The table holds calculated minimum optical phonon frequency, mean nearest-neighbour distance and maximum zone-centre phonon frequency without LO shift for 8 crystals of space group R-3m that contain molybdenum. All runs used SevenNet-0 in SevenNet.

| crystal | min. optical phonon at Γ (cm⁻¹) | mean nearest-neighbour distance (Å) | max. phonon at Γ, no LO shift (cm⁻¹) |
|---|---|---|---|
| Al2Mo5 | -37.5 | 2.6958 | 281 |
| Al7Mo6 | -31.9 | 2.5569 | 493 |
| Nb2Mn3Mo | 66.7 | 2.6213 | 293 |
| Ta3Mo2 | 88.0 | 2.7651 | 161 |
| Nb2V3Mo | 53.2 | 2.6839 | 198 |
| CrMoC2 | -90.4 | 2.1138 | 624 |
| CuMo3 | 47.5 | 2.6668 | 258 |
| Zr3Mo2 | 82.0 | 2.7881 | 177 |

I see a tendency for a higher minimum optical phonon frequency to go with a lower maximum zone-centre phonon frequency without LO shift. It is not without exceptions. Compare Nb2Mn3Mo with CuMo3: Nb2Mn3Mo has the higher minimum optical phonon frequency (66.7 cm⁻¹ versus 47.5 cm⁻¹), but a maximum zone-centre phonon frequency without LO shift (293 cm⁻¹) that is higher than that of CuMo3 (258 cm⁻¹). I find the highest minimum optical phonon frequency for Ta3Mo2 (88.0 cm⁻¹) and the lowest for CrMoC2 (-90.4 cm⁻¹).

Negative entries in this table are imaginary frequencies. They show that the structure is not stable in this form.